**Calculated band gap, volume per atom and net spin moment per atom for crystals that contain oxygen**

Calculated values of band gap, volume per atom and net spin moment per atom for 13 crystals that contain oxygen follow. All runs used PBE in Quantum ESPRESSO.

| crystal | structure | band gap (eV) | volume per atom (Å³) | net moment per atom (μB) |
|---|---|---|---|---|
| LiNiO2 | I4_1/amd | 0.00 | 8.370 | 0.0 |
| CoO | P4_2/mmc | 0.00 | 9.656 | 0.2 |
| MgCr4O8 | F-43m | 0.00 | 11.148 | 0.8 |
| SrMnO3 | cubic perovskite | 0.00 | 11.336 | 0.6 |
| TiMn2BiO6 | R3 | 0.00 | 12.028 | 0.1 |
| SrRuO3 | Imma | 0.00 | 12.426 | 0.4 |
| YMnO3 | P6_3/mmc | 0.00 | 12.745 | 0.8 |
| La2ScTiO6 | I4/m | 0.00 | 12.862 | 0.1 |
| YMn2O4 | C2/c | 0.69 | 13.166 | 1.3 |
| GeFe2O4 | I-42m | 0.00 | 13.338 | 1.1 |
| Sr3FeWO7 | I4mm | 0.00 | 13.792 | 0.3 |
| LiMoP2O8 | P3 | 0.00 | 15.814 | 0.1 |
| Ba2LaIrO6 | Fm-3m | 0.00 | 16.171 | 0.2 |

The volume per atom ranges from 8.370 Å³ for LiNiO2 to 16.171 Å³ for Ba2LaIrO6. Knowing the volume per atom of a crystal in this table says little about its band gap.